Calculated values only: lattice parameter a, lattice parameter b and static permittivity of 9 crystals of space group P2/c, obtained with VASP 6.6.1 at the PBEsol level.

```
crystal	a (Å)	b (Å)	static relative permittivity
MgWO4	4.69	5.6818	13.6
YTaO4	5.10	5.4221	16.3
TaInO4	4.84	5.8083	17.6
LuTaO4	5.03	5.3318	17.7
LuNbO4	5.04	5.3368	18.1
ZnWO4	4.67	5.7173	18.4
NbInO4	4.85	5.7973	20.4
HfTiO4	5.46	5.4689	22.9
VInO4	4.74	5.6327	31.5
```

No clear relation between lattice parameter a and static permittivity shows up in this table. Between MgWO4 (13.6) and VInO4 (31.5) lies the whole spread of static permittivity in this table.

The 3 crystals that contain indium have a mean static permittivity of 23.2. The others average 17.8. In VInO4 31.5, NbInO4 20.4, TaInO4 17.6, only one element changes, moving down its group, and each step lowers the static permittivity.